Results for films that contain antimony: minimum direct gap, mean nearest-neighbour distance and ionisation energy

For 13 films that contain antimony, the minimum direct gap, mean nearest-neighbour distance and ionisation energy were calculated with r2SCAN using VASP. The results are tabulated below.

| crystal | crystal structure | film | minimum direct gap (eV) | mean nearest-neighbour distance (Å) | ionisation energy (eV) |
|---|---|---|---|---|---|
| NaZnSb(100) | P4/nmm | 6.6 Å | 0.412 | 2.814 | 3.66 |
| GaIn2Sb3(100) | Imm2 | 9.0 Å | 1.013 | 2.715 | 4.76 |
| Al2GaInSb4(010) | Cm | 8.8 Å | 1.285 | 2.677 | 4.95 |
| Al4GaSb5(100) | Imm2 | 8.7 Å | 0.997 | 2.656 | 5.03 |
| GaHgSbTe(11-20) | R3m | 4.4 Å | 1.730 | 2.643 | 5.26 |
| GaIn3Sb2As2(010) | Cm | 6.6 Å | 0.762 | 2.601 | 4.97 |
| Al3Ga2Sb4P(11-20) | R3m | 6.4 Å | 0.429 | 2.561 | 5.15 |
| Al2GaSb2As(010) | Imm2 | 19.1 Å | 0.980 | 2.532 | 5.01 |
| Ga3Sb2As(010) | Imm2 | 19.0 Å | 0.583 | 2.523 | 4.74 |
| AlInSbP(11-20) | R3m | 6.4 Å | 0.755 | 2.466 | 5.31 |
| Ga5Sb2As2P(11-20) | R3m | 4.1 Å | 1.828 | 2.431 | 5.33 |
| Al2SbP(11-20) | R3m | 8.3 Å | 1.527 | 2.419 | 5.37 |
| Al3SbPN(010) | Cm | 5.4 Å | 0.784 | 2.078 | 5.18 |

A higher ionisation energy tended to go with a smaller mean nearest-neighbour distance in this table. One case ran the other way: Al4GaSb5(100), with the higher ionisation energy (5.03 eV against 4.74 eV for Ga3Sb2As(010)), had a mean nearest-neighbour distance of 2.656 Å, larger than the 2.523 Å of Ga3Sb2As(010).